The values in the following table are the shear modulus, bulk modulus and lattice parameter a of 10 crystals with the fluorite structure. I obtained them from MACE-MPA-0 calculations carried out in MACE.

| crystal | shear modulus (GPa) | bulk modulus (GPa) | a (Å) |
|---|---|---|---|
| VH2 | 74.94 | 198 | 4.2122 |
| TiO2 | 84.44 | 234 | 4.8311 |
| AuO2 | 59.92 | 214 | 5.0439 |
| HfO2 | 111.09 | 248 | 5.0728 |
| SnO2 | 72.03 | 224 | 5.0969 |
| ZrO2 | 81.95 | 231 | 5.1581 |
| CdF2 | 23.21 | 87 | 5.4929 |
| NiCu2 | 6.54 | 98 | 5.5281 |
| CoCu2 | 4.10 | 88 | 5.5982 |
| SrCl2 | 13.51 | 37 | 7.0292 |

Where one crystal has a higher bulk modulus than another, its shear modulus is usually higher too. Compare NiCu2 and CdF2. Although the bulk modulus of NiCu2 (98 GPa) is higher than that of CdF2 (87 GPa), the shear modulus of NiCu2 (6.54 GPa) is lower than that of CdF2 (23.21 GPa). The bulk modulus changes direction along the series TiO2 234 GPa, ZrO2 231 GPa, HfO2 248 GPa, in which only one element moves down its group. Taking only the 5 crystals that contain oxygen, I get a mean bulk modulus of 230 GPa. For the rest the mean is 102 GPa.